# Table of effective electron mass and volume per atom, crystals that contain germanium

This table holds calculated effective electron mass and volume per atom for 17 crystals that contain germanium. The method was r2SCAN, and the program was the unnamed code. The mean atomic mass is not a calculated result. It follows from the formula.

```
crystal,structure,mean atomic mass (u),electron mass (mₑ),volume per atom (Å³)
Si4GeSnO12,C222,27.54,0.799,15.265
Al4Ga4SiGe3O20,P1,29.77,0.383,11.630
Ca4GeN4,P2_1/c,32.11,0.378,15.383
Ge2SiN4,Cc,32.77,0.304,10.671
Ti2ZnGeO6,R3,32.97,2.040,11.059
MgGe2TeO6,Fm-3m,39.32,0.340,11.780
SiGeSnN4,Cm,39.35,0.276,10.411
GeSnO4,Cmmm,42.56,0.223,10.668
Zn3SiGe2P6,C2,46.28,0.193,19.520
HfGe5N8,I-4,46.69,0.237,11.961
Si7GeSn2,Cm,50.66,0.284,22.972
Si2Ge3Sn,I-4m2,65.46,0.217,23.576
Cs2Ge2O3,R-3m,65.58,0.300,23.752
Al3GaGeSb2Te,Cm,74.30,0.160,28.056
Cd2Ge2As3P,C2,78.23,0.036,24.522
MgAg2GeSe4,I-4,78.57,0.136,25.836
GeSn4Te5,I4,118.55,0.187,31.660
```

A higher mean atomic mass usually goes with a smaller effective electron mass in this table. The trend fails for Cs2Ge2O3 against GeSnO4. Mean atomic mass: 65.58 u and 42.56 u. Effective electron mass: 0.300 mₑ and 0.223 mₑ. The effective electron mass of Cs2Ge2O3 is larger despite the higher mean atomic mass. Mean atomic mass: 32.77 u for Ge2SiN4, 32.97 u for Ti2ZnGeO6. Effective electron mass: 0.304 mₑ and 2.040 mₑ. Close in the first, clearly apart in the second. Top of the range in effective electron mass: Ti2ZnGeO6, 2.040 mₑ. Bottom: Cd2Ge2As3P, 0.036 mₑ.